The table lists the band gap and electron affinity of 16 films with (110) faces. All values were calculated with PBEsol in ABINIT.

```json
[
  {"crystal": "CaCl2(110)", "crystal structure": "fluorite", "film": "9.4 Å", "band gap (eV)": 4.6, "electron affinity (eV)": 1.741},
  {"crystal": "CsI(110)", "crystal structure": "rock salt", "film": "5.4 Å", "band gap (eV)": 3.8, "electron affinity (eV)": 1.560},
  {"crystal": "RbBr(110)", "crystal structure": "rock salt", "film": "19.4 Å", "band gap (eV)": 3.8, "electron affinity (eV)": 1.712},
  {"crystal": "ZrHfO4(110)", "crystal structure": "I4_1/a", "film": "3.6 Å", "band gap (eV)": 3.7, "electron affinity (eV)": 2.474},
  {"crystal": "NaBr(110)", "crystal structure": "rock salt", "film": "6.3 Å", "band gap (eV)": 3.5, "electron affinity (eV)": 2.312},
  {"crystal": "NaI(110)", "crystal structure": "rock salt", "film": "9.1 Å", "band gap (eV)": 3.3, "electron affinity (eV)": 2.417},
  {"crystal": "LuVO4(110)", "crystal structure": "I4_1/amd", "film": "7.4 Å", "band gap (eV)": 2.6, "electron affinity (eV)": 4.995},
  {"crystal": "RbH(110)", "crystal structure": "rock salt", "film": "6.3 Å", "band gap (eV)": 1.9, "electron affinity (eV)": 1.152},
  {"crystal": "CdSe(110)", "crystal structure": "zinc blende", "film": "4.3 Å", "band gap (eV)": 1.9, "electron affinity (eV)": 3.849},
  {"crystal": "CaS(110)", "crystal structure": "rock salt", "film": "10.0 Å", "band gap (eV)": 1.9, "electron affinity (eV)": 2.457},
  {"crystal": "BaTiS4(110)", "crystal structure": "C2/c", "film": "12.7 Å", "band gap (eV)": 1.3, "electron affinity (eV)": 3.534},
  {"crystal": "AlP(110)", "crystal structure": "zinc blende", "film": "9.7 Å", "band gap (eV)": 0.9, "electron affinity (eV)": 4.831},
  {"crystal": "Mg3Te2S(110)", "crystal structure": "–", "film": "12 Å, S at the surface", "band gap (eV)": 0.6, "electron affinity (eV)": 3.792},
  {"crystal": "MgTe(110)", "crystal structure": "–", "film": "12 Å, Te at the surface", "band gap (eV)": 0.5, "electron affinity (eV)": 4.218},
  {"crystal": "BP(110)", "crystal structure": "zinc blende", "film": "9.6 Å", "band gap (eV)": 0.4, "electron affinity (eV)": 5.178},
  {"crystal": "GaP(110)", "crystal structure": "zinc blende", "film": "5.8 Å", "band gap (eV)": 0.3, "electron affinity (eV)": 5.092}
]
```

The band gap spans from 0.3 eV for GaP(110) to 4.6 eV for CaCl2(110). A larger band gap usually goes with a smaller electron affinity in this table. Compare ZrHfO4(110) and RbH(110). ZrHfO4(110) has the larger band gap, 3.7 eV against 1.9 eV. Its electron affinity, 2.474 eV, is still larger than the 1.152 eV of RbH(110).